**Calculated band gaps of crystals that contain gallium**

Calculations with GLLB-SC in GPAW were performed for 8 crystals that contain gallium, and the resulting band gaps are collected in the table below. The crystal structures had been relaxed with r2SCAN before these calculations. Unlike the other columns, the mean atomic mass was not calculated but derived from the formula.

```
crystal     structure  mean atomic mass (u)  band gap (eV)
LiGaSeS    I2_12_12_1                    47          4.345
GaN         NiAs type                    42          2.527
GaAl3N4          P3m1                    26          5.290
GaTlS2         I4/mcm                    85          1.792
AlGaIn2P4       P-4m2                    56          2.318
GaInS3           C2/m                    56          1.985
Ga2TeSe2           P1                    85          2.095
Al2GaN3         P-3m1                    28          5.022
```

For most entries, a higher mean atomic mass is accompanied by a smaller band gap. LiGaSeS and GaN run against this tendency. Although LiGaSeS has the higher mean atomic mass (47 u, compared with 42 u for GaN), its band gap of 4.345 eV is larger than the 2.527 eV of GaN. GaAl3N4 is found to have the largest band gap in the table (5.290 eV), while GaTlS2 has the smallest (1.792 eV). A mean band gap of 4.280 eV is found for the 3 crystals that contain nitrogen, compared with 2.507 eV for the rest.